For 12 crystals that contain gallium, the band gap and longitudinal speed of sound were calculated with r2SCAN+D4 using the unnamed code and are given below.

| crystal | structure | band gap (eV) | longitudinal speed of sound (km/s) |
|---|---|---|---|
| Al2GaInO6 | R3 | 4.05 | 8.1 |
| GaAlP2 | Pmn2_1 | 1.87 | 7.1 |
| Al2GaInS6 | R3 | 2.27 | 6.4 |
| Ga4AsP3 | Amm2 | 1.65 | 6.0 |
| LuGaO3 | R-3 | 4.54 | 5.9 |
| GaAs | zinc blende | 1.06 | 5.1 |
| Ga3InAs4 | P-43m | 0.64 | 4.8 |
| GaInAs2 | P-4m2 | 0.37 | 4.6 |
| GaAlSb2 | Pmn2_1 | 1.07 | 4.6 |
| GaAlSb2 | R3m | 0.72 | 4.5 |
| GaIn3As4 | P-43m | 0.27 | 4.4 |
| GaIn3BiAs3 | Amm2 | 0.00 | 3.8 |

Values of longitudinal speed of sound extend from 3.8 km/s, calculated for GaIn3BiAs3, up to 8.1 km/s, calculated for Al2GaInO6. In most cases, the band gap is larger where the longitudinal speed of sound is higher. An exception is formed by GaAlP2 and LuGaO3: GaAlP2 has the higher longitudinal speed of sound (7.1 km/s against 5.9 km/s), yet its band gap is smaller (1.87 eV against 4.54 eV). The 6 crystals that contain arsenic have a mean longitudinal speed of sound of 4.8 km/s, against 6.1 km/s for the remaining ones.